**Table of electron affinity, band gap and ionisation energy for films that contain silicon**

The values of electron affinity, band gap and ionisation energy in this table are calculated, not measured. They come from rSCAN runs in VASP for 9 films that contain silicon. r2SCAN was used for the preceding structure relaxation.

```json
[
  {"crystal": "Si2GeN4(010)", "crystal structure": "P2_1/m", "film": "7.4 Å", "electron affinity (eV)": 4.759, "band gap (eV)": 1.3, "ionisation energy (eV)": 6.08},
  {"crystal": "Si3Sn(010)", "crystal structure": "Fmm2", "film": "19.3 Å, H-capped", "electron affinity (eV)": 3.871, "band gap (eV)": 0.6, "ionisation energy (eV)": 4.46},
  {"crystal": "SiGeO4(110)", "crystal structure": "C222_1", "film": "14.9 Å", "electron affinity (eV)": 3.773, "band gap (eV)": 4.9, "ionisation energy (eV)": 8.67},
  {"crystal": "Mg2Si(311)", "crystal structure": "antifluorite", "film": "11.4 Å", "electron affinity (eV)": 3.625, "band gap (eV)": 0.2, "ionisation energy (eV)": 3.78},
  {"crystal": "Si2SnN4(010)", "crystal structure": "P2_1/m", "film": "7.6 Å", "electron affinity (eV)": 5.540, "band gap (eV)": 0.3, "ionisation energy (eV)": 5.83},
  {"crystal": "SiC(10-10)", "crystal structure": "wurtzite", "film": "13.4 Å, H-capped", "electron affinity (eV)": 2.138, "band gap (eV)": 3.0, "ionisation energy (eV)": 5.15},
  {"crystal": "ZrSiC2(11-20)", "crystal structure": "R3m", "film": "9.9 Å", "electron affinity (eV)": 2.793, "band gap (eV)": 0.9, "ionisation energy (eV)": 3.74},
  {"crystal": "HfSiO4(010)", "crystal structure": "Cmmm", "film": "6.6 Å", "electron affinity (eV)": 4.990, "band gap (eV)": 2.7, "ionisation energy (eV)": 7.67},
  {"crystal": "LaTaSiGeO8(100)", "crystal structure": "I-4m2", "film": "10.4 Å", "electron affinity (eV)": 4.207, "band gap (eV)": 3.0, "ionisation energy (eV)": 7.22}
]
```

The band gap ranges from 0.2 eV for Mg2Si(311) to 4.9 eV for SiGeO4(110). A larger band gap usually goes with a higher ionisation energy here. This is a tendency, not a strict rule. Compare SiC(10-10) with Si2GeN4(010). The band gap of SiC(10-10) is larger, at 3.0 eV versus 1.3 eV. Its ionisation energy, at 5.15 eV versus 6.08 eV, is lower all the same. Averaged over the 3 crystals that contain oxygen, the band gap is 3.5 eV. Averaged over all others, it is 1.1 eV.